The data set covers 8 crystals that contain oxygen. For each crystal it gives band gap, mean nearest-neighbour distance and density, calculated with PBE using the unnamed plane-wave code.

| crystal | structure | band gap (eV) | mean nearest-neighbour distance (Å) | density (g/cm³) |
|---|---|---|---|---|
| MgTiO3 | R-3 | 3.586 | 1.9108 | 3.79 |
| CdRh2O4 | spinel | 0.776 | 2.0884 | 7.25 |
| Cu4SO | P-43m | 1.148 | 1.9095 | 5.11 |
| MgZn3Sn2O8 | R-3m | 0.691 | 2.0323 | 5.84 |
| Nb3GeO8 | P4/mmm | 0.000 | 2.1065 | 6.21 |
| NdGdV2O6 | P4/mmm | 0.000 | 2.0784 | 7.26 |
| AuAsO3 | C2/c | 1.339 | 1.7681 | 4.93 |
| NaGdO2 | I4_1/amd | 3.115 | 2.3422 | 6.06 |

The mean nearest-neighbour distance ranges from 1.7681 Å for AuAsO3 to 2.3422 Å for NaGdO2. A larger mean nearest-neighbour distance tends to go with a higher density. Compare NaGdO2 with NdGdV2O6. The mean nearest-neighbour distance of NaGdO2, 2.3422 Å, is larger than the 2.0784 Å of NdGdV2O6. The density of NaGdO2, 6.06 g/cm³, is lower than the 7.26 g/cm³ of NdGdV2O6. This goes against the tendency.